We calculate the maximum gap near the Fermi level and substitution energy of 8 tellurium-doped crystals with PBE+D3(BJ) in VASP 6.6.1 and collect the values in the table below.

| crystal | crystal structure | defect | max. gap near the Fermi level (eV) | substitution energy (eV) |
|---|---|---|---|---|
| Ga2SeS | P3m1 | Te-doped, cell of 32 atoms | 1.011 | 1.0 |
| Ga4Se3S | P3m1 | Te-doped, cell of 32 atoms | 0.869 | 0.7 |
| Se | P3_221 | Te-doped, cell of 27 atoms | 0.292 | 0.0 |
| SbBr3 | C2/m | Te-doped, cell of 32 atoms | 1.795 | 2.0 |
| LuScBr2O2 | P4mm | Te-doped, cell of 24 atoms | 2.076 | 2.7 |
| Sb4Se3S3 | Pm | Te-doped, cell of 40 atoms | 0.846 | 0.5 |
| ZrHfBr8 | P2 | Te-doped, cell of 40 atoms | 1.240 | 2.8 |
| HfSnSe3S | P3m1 | Te-doped, cell of 24 atoms | 0.272 | 0.8 |

The maximum gap near the Fermi level ranges from 0.272 eV for Te-doped HfSnSe3S to 2.076 eV for Te-doped LuScBr2O2. In most pairs of crystals, the one with the larger maximum gap near the Fermi level also has the higher substitution energy.

Te-doped Sb4Se3S3 breaks the pattern relative to Te-doped HfSnSe3S. Its maximum gap near the Fermi level is larger (0.846 eV against 0.272 eV), and still its substitution energy is lower (0.5 eV against 0.8 eV). We split the table: the 5 crystals that contain selenium average 0.658 eV in maximum gap near the Fermi level, the others 1.704 eV. Each defect is neutral, and its energy counts the exchanged atoms against the pure elements.